**Computed band gap, lattice parameter a and lattice parameter b of selected crystals of space group Pmc2_1 that contain tellurium**

The table lists the band gap, lattice parameter a and lattice parameter b of 6 crystals of space group Pmc2_1 that contain tellurium, calculated with r2SCAN in the unnamed code.

| crystal | band gap (eV) | a (Å) | b (Å) |
|---|---|---|---|
| MgZnTe2 | 2.2 | 4.427 | 7.7268 |
| MgCdTe2 | 2.1 | 4.610 | 7.9568 |
| ZnBeTe2 | 2.0 | 4.139 | 7.2012 |
| ZnCdTe2 | 1.4 | 4.451 | 7.7692 |
| CdPbTe2 | 1.1 | 4.621 | 9.7117 |
| HgCdTe2 | 0.3 | 4.641 | 8.0201 |

HgCdTe2 has the largest lattice parameter a in the table (4.641 Å), and ZnBeTe2 has the smallest lattice parameter a (4.139 Å). In most cases, the lattice parameter b is larger where the lattice parameter a is larger. HgCdTe2 runs against this: its lattice parameter a is larger than that of CdPbTe2 (4.641 Å against 4.621 Å), yet its lattice parameter b is smaller (8.0201 Å against 9.7117 Å). The 3 crystals that contain zinc have a mean lattice parameter a of 4.339 Å, the others one of 4.624 Å. MgCdTe2 and CdPbTe2 have nearly the same lattice parameter a (4.610 Å and 4.621 Å) but clearly different lattice parameter b (7.9568 Å and 9.7117 Å).